Below are volume per atom and density of 15 crystals of space group R-3m. They come from PBE calculations run in the unnamed plane-wave code. No calculation was needed for the mean atomic mass. The formula gives it.

```
crystal   volume per atom (Å³)  density (g/cm³)  mean atomic mass (u)
KH2                      18.00             1.26                 13.70
Si4Ge                    21.07             2.92                 36.99
MoSi5                    20.31             3.22                 39.40
Sc4Al                    22.36             3.07                 41.36
Mg2Zn3O                  17.24             4.19                 43.46
SnC2                     13.65             5.79                 47.58
In2B3                    13.11             6.64                 52.41
Mo4C3                    11.42             8.72                 59.98
Se                       22.65             5.79                 78.97
Tl2H3                    17.14             7.98                 82.36
TaH                      10.14            14.90                 90.98
Zr                       23.14             6.55                 91.22
KTe4                     32.02             5.70                109.90
Ta2C                     14.05            14.73                124.64
Pd2Bi2Te                 25.66             9.82                151.68
```

- For the density, KH2 marks the low end of the table and TaH the high end.
- Crystals with a higher mean atomic mass mostly have a higher density as well.
- One exception involves KTe4 and Mo4C3. Of the two, KTe4 has the higher mean atomic mass, 109.90 u to 59.98 u. Its density, at 5.70 g/cm³, is lower than the 8.72 g/cm³ of Mo4C3.
- KTe4 is less dense than Mo4C3, although its atoms are heavier. Its atoms take up more room, with 32.02 Å³ per atom against 11.42 Å³. Density is mean atomic mass over volume per atom, so the larger volume accounts for the difference.